Below are calculated values of mean nearest-neighbour distance and refractive index for 10 crystals of space group Fm-3m. The calculations used r2SCAN+D3(BJ) in the unnamed code.

```json
[
  {"crystal": "Ba2ZrPdO6", "mean nearest-neighbour distance (Å)": 2.190, "long-wavelength refractive index": 2.53},
  {"crystal": "Sr2ZrPdO6", "mean nearest-neighbour distance (Å)": 2.147, "long-wavelength refractive index": 2.40},
  {"crystal": "SrMgTi2O6", "mean nearest-neighbour distance (Å)": 2.083, "long-wavelength refractive index": 2.37},
  {"crystal": "KLiTa2O6", "mean nearest-neighbour distance (Å)": 2.140, "long-wavelength refractive index": 2.19},
  {"crystal": "Ba2LuSbO6", "mean nearest-neighbour distance (Å)": 2.200, "long-wavelength refractive index": 2.01},
  {"crystal": "Ba2LaSbO6", "mean nearest-neighbour distance (Å)": 2.235, "long-wavelength refractive index": 2.00},
  {"crystal": "Ba2YSbO6", "mean nearest-neighbour distance (Å)": 2.207, "long-wavelength refractive index": 1.99},
  {"crystal": "Sr2SiGeO6", "mean nearest-neighbour distance (Å)": 1.984, "long-wavelength refractive index": 1.97},
  {"crystal": "K2MgZnF6", "mean nearest-neighbour distance (Å)": 2.150, "long-wavelength refractive index": 1.46},
  {"crystal": "Cs2SiF6", "mean nearest-neighbour distance (Å)": 2.024, "long-wavelength refractive index": 1.41}
]
```

No clear link between refractive index and mean nearest-neighbour distance appears here.